Crystals of space group Cm that contain selenium compared by mean nearest-neighbour distance, formation energy and density

We calculated the mean nearest-neighbour distance, formation energy and density of 16 crystals of space group Cm that contain selenium with PBE, running the calculations in VASP 6.6.1. The table gathers the results. The mean atomic mass in the table is not a result of the calculations. It follows directly from the chemical formula. Keep in mind that PBE tends to give volumes a little larger than measured, which makes the densities slightly too low.

| crystal | mean nearest-neighbour distance (Å) | mean atomic mass (u) | formation energy (eV/atom) | density (g/cm³) |
|---|---|---|---|---|
| Bi3SbTe5Se | 3.017 | 147 | -0.23 | 6.90 |
| BiSb3Te5Se | 2.996 | 129 | -0.17 | 6.31 |
| GePb4Te2Se3 | 2.943 | 139 | -0.41 | 7.41 |
| Ge2BiSbTe4Se | 2.810 | 118 | -0.12 | 6.09 |
| Cd2Hg3Te4Se | 2.810 | 142 | -0.29 | 6.66 |
| Hg5Te3Se2 | 2.768 | 154 | -0.17 | 7.46 |
| Mg2Hg2Te3Se | 2.756 | 114 | -0.56 | 5.61 |
| Cd5Te3Se2 | 2.742 | 110 | -0.52 | 5.46 |
| GeSnSb2TeSe4 | 2.709 | 98 | -0.22 | 5.48 |
| GePbSb2TeSe4 | 2.706 | 107 | -0.24 | 5.85 |
| ZnCdHgSe3 | 2.557 | 103 | -0.50 | 6.11 |
| Zn5Te3Se2 | 2.545 | 87 | -0.55 | 5.33 |
| Zn3CdTe2SeS | 2.514 | 84 | -0.54 | 5.18 |
| Zn2Cd2HgSe3S2 | 2.500 | 86 | -0.57 | 5.53 |
| Zn3HgSe2S2 | 2.443 | 77 | -0.57 | 5.47 |
| Tl3Se2SN | 2.356 | 117 | 0.09 | 7.06 |

- As a rough rule, crystals with a higher mean atomic mass also tend to have a larger mean nearest-neighbour distance.
- The trend breaks for Tl3Se2SN and GeSnSb2TeSe4: Tl3Se2SN has a higher mean atomic mass (117 u, against 98 u for GeSnSb2TeSe4), but the mean nearest-neighbour distance of Tl3Se2SN is smaller, at 2.356 Å against 2.709 Å.
- A second case worth looking at involves Hg5Te3Se2 and BiSb3Te5Se. Here Hg5Te3Se2 has the higher mean atomic mass, with 154 u against 129 u for BiSb3Te5Se. Its mean nearest-neighbour distance, however, is smaller, at 2.768 Å compared with 2.996 Å for BiSb3Te5Se.